## Calculated surface energy and mean nearest-neighbour distance of films with (11-20) faces that contain antimony

We calculated the surface energy and mean nearest-neighbour distance of 10 films with (11-20) faces that contain antimony using PET-OMat-S as implemented in UPET 0.3.1. The table below collects the values.

```
crystal             crystal structure    film  surface energy (J/m²)  mean nearest-neighbour distance (Å)
SrCuSb(11-20)                P6_3/mmc   6.7 Å                    0.7                                2.778
Y2Ni2BiSb(11-20)                  R3m   9.1 Å                    1.1                                2.657
In2SbP(11-20)                    P3m1  13.3 Å                    0.3                                2.642
AlSb(11-20)                  wurtzite   8.7 Å                    0.5                                2.671
SrZn2Sb2(11-20)                 P-3m1   9.1 Å                    0.4                                2.812
GaInSbAs(11-20)                   R3m   6.5 Å                    0.3                                2.605
Al3Ga2SbAs4(11-20)                R3m   8.2 Å                    0.6                                2.484
AlGa2SbAs2(11-20)                P3m1   8.3 Å                    0.5                                2.503
Al2GaIn2Sb5(11-20)                R3m   9.0 Å                    0.4                                2.737
Al2GaSb2As(11-20)                P3m1   4.3 Å                    0.4                                2.534
```

No crystal in the table exceeded the mean nearest-neighbour distance of SrZn2Sb2(11-20), which came to 2.812 Å, and none fell below the 2.484 Å of Al3Ga2SbAs4(11-20). Knowing the mean nearest-neighbour distance of a crystal here said little about its surface energy.